Listed here are effective hole mass, bulk modulus, Debye temperature and Poisson's ratio for 6 crystals of space group R3m. The values were obtained from calculations with r2SCAN in the unnamed plane-wave code.

| crystal | hole mass (mₑ) | bulk modulus (GPa) | elastic Debye temperature (K) | Poisson's ratio |
|---|---|---|---|---|
| GaIn3SbP3 | 0.12 | 63.68 | 290.44 | 0.28 |
| Cu3AgSO | 0.69 | 60.81 | 171.78 | 0.42 |
| MnInAsSe | 0.13 | 55.43 | 230.48 | 0.33 |
| Sn4TeSeS6 | 0.93 | 41.93 | 262.76 | 0.24 |
| Cd3HgTe3S | 0.18 | 40.64 | 160.73 | 0.34 |
| K4CdAsP | 2.16 | 16.88 | 184.76 | 0.29 |

In general, the bulk modulus is lower where the effective hole mass is larger. An exception is seen for Cu3AgSO and MnInAsSe: Cu3AgSO has the larger effective hole mass of the two (0.69 mₑ against 0.13 mₑ), yet its bulk modulus is higher (60.81 GPa against 55.43 GPa).